## Values of band gaps obtained for crystals that contain scandium

For 12 crystals that contain scandium, the band gaps were calculated with r2SCAN+rVV10 using VASP, and the results are given in the following table. Before these calculations, the structures had been relaxed using PBE+D3(BJ). The column of mean atomic mass followed from the formula alone and was not part of the calculated results.

| crystal | structure | band gap (eV) | mean atomic mass (u) |
|---|---|---|---|
| ScInTeSe2 | R3m | 0.4 | 89.06 |
| ScTaCl8 | P2 | 2.3 | 50.95 |
| LuScBr2O2 | P4mm | 3.9 | 68.62 |
| ScSbTe3 | R3m | 0.3 | 109.90 |
| ScAl2BN4 | Cm | 2.3 | 20.72 |
| ScIn2AsP2 | P-6m2 | 0.0 | 68.58 |
| Sc2Te3 | R-3m | 0.5 | 94.54 |
| ScH4NF4 | I4/mcm | 6.6 | 13.90 |
| ScB7N8 | Pmm2 | 0.0 | 14.54 |
| ScNbSe2S2 | P3m1 | 0.0 | 59.99 |
| ScAuI4 | C2/m | 0.5 | 124.92 |
| ScSbTe2Se | R3m | 0.6 | 100.18 |

The crystals LuScBr2O2 and ScIn2AsP2 had nearly the same mean atomic mass (68.62 u and 68.58 u) but clearly different values of band gap (3.9 eV and 0.0 eV). The values did not reveal any clear connection between the mean atomic mass and the band gap. A mean band gap of 3.0 eV was found for the 3 crystals that contain nitrogen, against 0.9 eV for the rest.